Below are band gap and ionisation energy of 9 films that contain silicon. All values were calculated in GPAW with LDA. Before these calculations, each structure was relaxed with r2SCAN.

| crystal | crystal structure | film | band gap (eV) | ionisation energy (eV) |
|---|---|---|---|---|
| SnSiO4(010) | Cmmm | 12.9 Å | 1.5 | 7.5 |
| SiGe(010) | Cm | 3.9 Å, H-capped | 2.1 | 5.0 |
| ZrSiC2(11-20) | R3m | 9.9 Å | 0.7 | 3.9 |
| Si4GeSn(11-20) | P3m1 | 6.1 Å, H-capped | 1.4 | 4.9 |
| CdSiTeC(11-20) | R3m | 5.8 Å | 0.7 | 5.4 |
| SiO2(001) | C2/c | 13.7 Å | 2.1 | 7.1 |
| SiGe5(010) | Imm2 | 18.2 Å, H-capped | 0.5 | 4.3 |
| Si3Ge(010) | Pmc2_1 | 20.1 Å, H-capped | 0.5 | 4.4 |
| K2SiF6(110) | Fm-3m | 5.7 Å | 6.6 | 8.3 |

The highest ionisation energy belongs to K2SiF6(110), at 8.3 eV. The lowest ionisation energy belongs to ZrSiC2(11-20), at 3.9 eV. On the whole, the band gap is larger where the ionisation energy is higher. The trend does not hold for Si3Ge(010) and ZrSiC2(11-20). Si3Ge(010) has the higher ionisation energy, 4.4 eV against 3.9 eV, but its band gap is smaller, 0.5 eV against 0.7 eV. The mean ionisation energy is 4.7 eV among the 4 crystals that contain germanium and 6.4 eV among the others.